Fermi velocity and volume per atom of crystals of space group C2/m

Calculated values of Fermi velocity and volume per atom are given below for 6 crystals of space group C2/m. All were obtained with PBE using the unnamed plane-wave code.

```
crystal,mean Fermi velocity (×10⁵ m/s),volume per atom (Å³)
NiPd,2.335,13.3
CoCu,3.084,11.4
FePd,3.725,13.9
AgAuPd2,5.290,16.5
RhIr3,5.423,14.4
Cd2PdPt,6.500,17.8
```

The volume per atom is mostly larger where the Fermi velocity is higher. This tendency is not followed by CoCu and NiPd. Although CoCu has the higher Fermi velocity (3.084 ×10⁵ m/s against 2.335 ×10⁵ m/s), its volume per atom is smaller (11.4 Å³ against 13.3 Å³). Among the crystals listed, Cd2PdPt has the highest Fermi velocity, at 6.500 ×10⁵ m/s, and NiPd the lowest, at 2.335 ×10⁵ m/s.